# Table of formation energy, density and mean nearest-neighbour distance for crystals that contain selenium

The table below gives calculated formation energy, density and mean nearest-neighbour distance for 10 crystals that contain selenium, obtained with MACE-MPA-0+D3(BJ) as implemented in MACE. Mean atomic masses are included for reference and are derived from the formulae, not from the calculations.

| crystal | formation energy (eV/atom) | density (g/cm³) | mean nearest-neighbour distance (Å) | mean atomic mass (u) |
|---|---|---|---|---|
| WTeSe (P6_3mc) | −0.3255 | 9.64 | 2.610 | 130.14 |
| MnBi2Te2Se2 (R-3m) | −0.3147 | 7.54 | 2.852 | 126.58 |
| Hf3Se2S4 (Cm) | −1.5962 | 6.78 | 2.556 | 91.29 |
| As2Se2O (P4/nmm) | −0.3225 | 5.78 | 2.358 | 64.76 |
| In2CdSe4 (I-4) | −0.5714 | 5.43 | 2.625 | 93.99 |
| Al2GaIn9Se12 (P31m) | −0.5273 | 5.05 | 2.609 | 87.70 |
| In2SeS (R3m) | −0.5456 | 4.92 | 2.599 | 85.17 |
| CuSbP2Se6 (C2) | −0.1252 | 4.90 | 2.310 | 72.11 |
| GaInSeS (P-6m2) | −0.5649 | 4.72 | 2.512 | 73.89 |
| Ga3InSe2S2 (P3m1) | −0.6188 | 4.59 | 2.454 | 68.26 |

Sorting the table by mean atomic mass shows that the density is mostly higher where the mean atomic mass is higher, though not in every case. The trend does not hold for In2SeS and As2Se2O. Although In2SeS has the higher mean atomic mass of the two (85.17 u versus 64.76 u), its density of 4.92 g/cm³ is lower than that of As2Se2O (5.78 g/cm³). The volume per atom of In2SeS is 28.72 Å³, compared with 18.61 Å³ for As2Se2O. That difference outweighs the heavier atoms of In2SeS, which is why In2SeS ends up the less dense of the two. The highest density in the table belongs to WTeSe (9.64 g/cm³), and the lowest to Ga3InSe2S2 (4.59 g/cm³). Taking only the 5 crystals that contain indium, the mean density comes to 4.94 g/cm³. The other crystals give a mean of 6.93 g/cm³.